### Overview of crystals of space group Pmmn with calculated Debye temperature and bulk modulus

The table lists the Debye temperature and bulk modulus of 19 crystals of space group Pmmn, calculated with MACE-MPA-0 in MACE 0.3.16.

| crystal | elastic Debye temperature (K) | bulk modulus (GPa) |
|---|---|---|
| Cs3AgGe4 | 132.9 | 16.12 |
| InAu2Sb | 135.0 | 74.81 |
| Cs3CuGe4 | 138.9 | 17.71 |
| Pb2SeS | 186.1 | 46.61 |
| LiSbSe2 | 219.9 | 30.84 |
| Gd4BiSbO4 | 241.7 | 74.04 |
| NiPtGe | 274.7 | 176.40 |
| Cu3Sn | 274.7 | 108.19 |
| SrCo2AsP | 319.0 | 86.90 |
| BaSrCuO3 | 373.3 | 88.75 |
| Ni3Si2Ge | 434.7 | 163.23 |
| ScBO3 | 477.1 | 129.27 |
| HfVN2 | 506.3 | 231.91 |
| CrNi3 | 511.6 | 200.61 |
| Zr2HfN3 | 538.2 | 259.86 |
| MgCo2O4 | 573.2 | 154.41 |
| HfNbN2 | 573.8 | 310.07 |
| HfNb3C4 | 582.3 | 314.37 |
| SiGe2SnO8 | 709.0 | 211.12 |

Where the Debye temperature is higher, the bulk modulus is mostly higher too. Counter to this tendency, the bulk modulus of LiSbSe2 (30.84 GPa) is lower than that of InAu2Sb (74.81 GPa), even though the Debye temperature of LiSbSe2 is higher (219.9 K vs 135.0 K). The 4 crystals that contain hafnium have a mean Debye temperature of 550.1 K, the others a mean of 333.5 K.